Calculated ionisation energy and minimum direct gap of films that contain oxygen

Using GPAW with PBE, the ionisation energy and minimum direct gap were calculated for 9 films that contain oxygen, and the results are gathered in the table. The structures used here come from a prior relaxation with r2SCAN.

| crystal | crystal structure | film | ionisation energy (eV) | minimum direct gap (eV) |
|---|---|---|---|---|
| NaCNO(11-20) | R3m | 8.6 Å | 6.067 | 4.7 |
| HfSnO4(100) | C2/m | 5.3 Å | 5.826 | 1.8 |
| SnSiO4(010) | Cmmm | 16.1 Å | 6.958 | 1.5 |
| NaNO2(110) | Imm2 | 15.2 Å | 5.640 | 2.4 |
| HfO2(100) | P4_2/nmc | 8.8 Å | 5.182 | 3.3 |
| TiO2(10-11) | P6_222 | 7.8 Å | 7.850 | 3.4 |
| GeO2(101) | rutile | 7.3 Å | 7.033 | 2.2 |
| NaIO4(001) | I4_1/a | 14.7 Å | 8.198 | 2.4 |
| SiGeO4(001) | C2 | 19.0 Å | 8.050 | 3.2 |

For these crystals, the ionisation energy and the minimum direct gap appear to vary independently of each other. At one end of the range sits NaCNO(11-20), with a minimum direct gap of 4.7 eV. At the other end is SnSiO4(010), with 1.5 eV.